Density and volume per atom across a set of crystals that contain antimony

What follows is a table of 18 crystals that contain antimony together with their density and volume per atom. The values are not measured but calculated, using LDA as implemented in CP2K 2026.2. The mean atomic mass is listed alongside the calculated values, although it follows simply from the composition given by the formula.

| crystal | density (g/cm³) | volume per atom (Å³) | mean atomic mass (u) |
|---|---|---|---|
| HgSb (Pbca) | 9.494 | 28.190 | 161.2 |
| ScPb2SbO6 (Imm2) | 8.485 | 13.252 | 67.7 |
| Bi2Sb2Te3Se3 (C2/m) | 7.173 | 29.660 | 128.1 |
| AlGe2SbTe5 (P3m1) | 6.328 | 27.176 | 103.6 |
| Ga2In2BiSbAs2 (Pm) | 6.213 | 28.384 | 106.2 |
| GaB2Sb3 (P3m1) | 6.134 | 20.602 | 76.1 |
| BiSbS3 (C2/m) | 6.105 | 23.224 | 85.4 |
| SbAsTe2S (R3m) | 6.088 | 26.398 | 96.8 |
| SbTeI (P3m1) | 6.043 | 34.462 | 125.4 |
| ZnSnSb2 (P-4m2) | 5.903 | 30.070 | 106.9 |
| GaSb (zinc blende) | 5.727 | 27.760 | 95.7 |
| Ga5Sb4As (R3m) | 5.666 | 26.685 | 91.1 |
| AlB3Sb4 (Amm2) | 5.635 | 20.129 | 68.3 |
| AlSb (Cm) | 5.462 | 22.611 | 74.4 |
| GaIn2SbP2 (Imm2) | 5.208 | 25.671 | 80.5 |
| Al2GaBSb4 (Pmm2) | 5.100 | 25.294 | 77.7 |
| AlIn2SbP2 (Imm2) | 4.715 | 25.845 | 73.4 |
| Na3SbAs2Cl2 (Fmm2) | 3.769 | 22.659 | 51.4 |

- The mean atomic mass broadly follows the volume per atom, so that crystals whose volume per atom is larger tend to have a mean atomic mass that is higher too.
- The tendency does not hold everywhere. Compared with HgSb, ZnSnSb2 has the larger volume per atom (30.070 Å³ against 28.190 Å³) but a mean atomic mass that is lower, 106.9 u against 161.2 u.
- The comparison of AlIn2SbP2 with BiSbS3 also runs against the trend. With a volume per atom of 25.845 Å³, AlIn2SbP2 exceeds the 23.224 Å³ of BiSbS3 and thus has the larger volume per atom, but its mean atomic mass (73.4 u) is lower than the value of 85.4 u obtained for BiSbS3.
- With respect to volume per atom, HgSb and Ga2In2BiSbAs2 are almost alike, at 28.190 Å³ and 28.384 Å³, yet the mean atomic mass is 161.2 u for the one and 106.2 u for the other.